## Calculated mean nearest-neighbour distance and density of crystals of three elements

Calculations with PBEsol, carried out in VASP, provided the mean nearest-neighbour distance and density of the 13 crystals of three elements given in the table. The mean atomic mass is not a calculated quantity. It follows directly from the chemical formula.

```
crystal            mean nearest-neighbour distance (Å)  density (g/cm³)  mean atomic mass (u)
Cu3AsS4 (I-42m)                                 2.2550             4.59                 49.23
K4TiO4 (P-1)                                    2.1873             2.65                 29.81
Al2NiRu (I4/mmm)                                2.5169             7.12                 53.43
Sc2B3N5 (R3m)                                   1.6790             3.63                 19.24
Ti7CrN8 (P-3m1)                                 2.1071             5.48                 31.20
Ca2SO (P4/mmm)                                  2.6435             2.88                 32.05
Cu2Hg3Pt3 (P4mm)                                2.7204            16.82                164.26
AlInP2 (Ima2)                                   2.4100             3.71                 50.94
GeSnO4 (I-4m2)                                  1.9254             5.80                 42.56
NiPt2Te3 (C2/m)                                 2.5299            10.72                138.61
Cd2AgAu (Heusler)                               2.8702            12.07                132.41
NbVNi6 (Pmm2)                                   2.4526             9.07                 62.00
CsSrF3 (R-3c)                                   2.5112             4.37                 55.50
```

In general, a higher mean atomic mass is accompanied by a larger mean nearest-neighbour distance. This trend is not followed by NbVNi6 and Ca2SO. For NbVNi6, the mean atomic mass is 62.00 u and the mean nearest-neighbour distance is 2.4526 Å, while for Ca2SO they are 32.05 u and 2.6435 Å. Thus the mean atomic mass of NbVNi6 is higher, but its mean nearest-neighbour distance is smaller.